**Maximum gap near the Fermi level and maximum atomic spin moment of point defects in crystals that contain sulfur from calculation**

Calculations with LDA in VASP supplied the maximum gap near the Fermi level and maximum atomic spin moment shown here for 10 point defects in crystals that contain sulfur. Geometries come from an earlier relaxation with r2SCAN.

```
crystal,crystal structure,defect,max. gap near the Fermi level (eV),max. spin moment of an atom (μB)
ZnS,P6_3mc,"Hf-doped, cell of 32 atoms",1.9,0.00
ScAl2InS6,R3,"Hg-doped, cell of 40 atoms",1.7,0.08
PbSb2S3O3,Cm,"Sn-doped, cell of 27 atoms",1.2,0.23
ZrSn2S6,–,"8.33% P, sheet",0.2,0.26
Na2H6SeSO10,P1,"Pb-doped, cell of 40 atoms",2.2,0.31
MgS,P6_3mc,"Cu-doped, cell of 32 atoms",2.5,0.37
CaSO4,Cmcm,"In-doped, cell of 48 atoms",3.5,0.48
W2Mo2Se3S5,–,"11.1% I, sheet",1.1,0.50
NaCrS2,R-3m,"Cr vacancy, cell of 27 atoms",0.4,2.56
MgZnCd2S4,P3m1,"Mn-doped, cell of 32 atoms",1.1,4.19
```

In this set, knowing the maximum gap near the Fermi level of a crystal says little about its maximum atomic spin moment.